The data set covers 10 crystals that contain sulfur. For each of them the volume per atom, maximum zone-centre phonon frequency without LO shift and density were calculated in VASP with PBEsol, and the results are listed in the table.

| crystal | structure | volume per atom (Å³) | max. phonon at Γ, no LO shift (cm⁻¹) | density (g/cm³) |
|---|---|---|---|---|
| ZnAu2SnSe3S | Cm | 24.430 | 300 | 7.2 |
| NiSbS | P2_13 | 16.744 | 289 | 7.0 |
| GaInAu2S4 | I-42m | 22.138 | 326 | 6.6 |
| CdCu2S2 | I4/mmm | 16.164 | 279 | 6.2 |
| GaIn3S4 | I-42m | 23.234 | 351 | 4.8 |
| K2BiSbS4 | C2/m | 26.004 | 253 | 4.3 |
| CsNa2CuS2 | P4mm | 27.634 | 381 | 3.1 |
| Na2Mg3P2S | P4/mmm | 18.754 | 400 | 2.4 |
| MgS3 | P-42_1m | 22.610 | 444 | 2.2 |
| KCSN | Pbcm | 20.498 | 2061 | 2.0 |

The maximum zone-centre phonon frequency without LO shift ranges from 253 cm⁻¹ for K2BiSbS4 up to 2061 cm⁻¹ for KCSN. As a rule, though not without exceptions, the crystals whose maximum zone-centre phonon frequency without LO shift is higher are those whose density is lower. Set against K2BiSbS4, ZnAu2SnSe3S breaks the pattern: with 300 cm⁻¹ its maximum zone-centre phonon frequency without LO shift is higher than the 253 cm⁻¹ of K2BiSbS4, but with 7.2 g/cm³ its density is higher than the 4.3 g/cm³ of K2BiSbS4. Whether every crystal in this set can be made is not something these calculations reveal, and some of the structures exist only on paper.